The following table gives the density of states near the Fermi level and maximum atomic spin moment of 11 films that contain nitrogen, as calculated with r2SCAN in VASP. Before these calculations, the structures were relaxed with PBEsol.

| crystal | crystal structure | film | DOS within 0.2 eV of the Fermi level (states/eV per atom) | max. spin moment of an atom (μB) |
|---|---|---|---|---|
| TaVN2(11-20) | P-6m2 | 5.7 Å | 0.357 | 1.211 |
| Ta2VN3(10-10) | – | 8 Å, V at the surface | 0.360 | 1.717 |
| Zr2VCN2(010) | Imm2 | 6.7 Å | 0.221 | 1.507 |
| Ti2V2CN(100) | C2/m | 10.2 Å | 0.578 | 1.531 |
| Ti2CrN3(001) | Immm | 13.2 Å | 0.326 | 2.549 |
| Nb3MoN4(10-10) | – | 10 Å, Mo at the surface | 0.245 | 1.176 |
| TiCrN2(110) | P4/mmm | 8.3 Å | 0.278 | 2.869 |
| TaVN(100) | P4/nmm | 6.1 Å | 0.475 | 1.561 |
| Zr2Ti2CrN5(010) | Immm | 6.5 Å | 0.329 | 3.167 |
| Zr2VN3(010) | Immm | 6.7 Å | 0.345 | 1.826 |
| NbVN2(100) | Imm2 | 7.1 Å | 0.171 | 1.599 |

No clear relation between the maximum atomic spin moment and the density of states near the Fermi level was evident in this table. With values of maximum atomic spin moment of 1.507 μB and 1.531 μB, Zr2VCN2(010) and Ti2V2CN(100) were almost alike in this respect, yet their density of states near the Fermi level was clearly different: 0.221 states/eV per atom for Zr2VCN2(010) and 0.578 states/eV per atom for Ti2V2CN(100). A mean maximum atomic spin moment of 2.862 μB was found for the 3 crystals that contain chromium, and one of 1.516 μB for the rest.